Calculated with PBEsol in VASP, the density and maximum atomic spin moment of 15 crystals that contain nickel are collected in the table below. The column of mean atomic mass needs no calculation, since it follows from the formula.

\begin{tabular}{lrrr}
\hline
crystal & mean atomic mass (u) & density (g/cm³) & max. spin moment of an atom (μB) \\
\hline
Mn3Ni2Pt3 (P4mm) & 108 & 13.66 & 3.221 \\
Ni4Pt (C2/m) & 86 & 12.47 & 0.654 \\
CoNiCu2 (Pmmm) & 61 & 9.35 & 1.618 \\
MnFe2Ni3B6 (Amm2) & 34 & 7.25 & 0.777 \\
V6NiSi (Pm-3) & 49 & 6.56 & 0.112 \\
Fe2NiSi (F-43m) & 50 & 7.64 & 2.475 \\
Al2Ni5Pt (I4/mmm) & 68 & 9.70 & 0.288 \\
TiNi2O4 (spinel) & 33 & 5.39 & 1.497 \\
FeNiPdPt (R3m) & 104 & 13.19 & 2.832 \\
CdNi2O4 (I4\_1/a) & 42 & 6.44 & 0.695 \\
Fe3Co2Ni6Pd (Pm) & 62 & 9.38 & 2.749 \\
AlNi6Pt (P4/mmm) & 72 & 10.58 & 0.330 \\
La2NiO4 (Cmce) & 57 & 7.34 & 0.430 \\
Ni3Pd (Imm2) & 71 & 10.11 & 0.688 \\
TiNiO3 (R-3) & 31 & 5.23 & 1.485 \\
\hline
\end{tabular}

The density gives no clear indication of the maximum atomic spin moment here.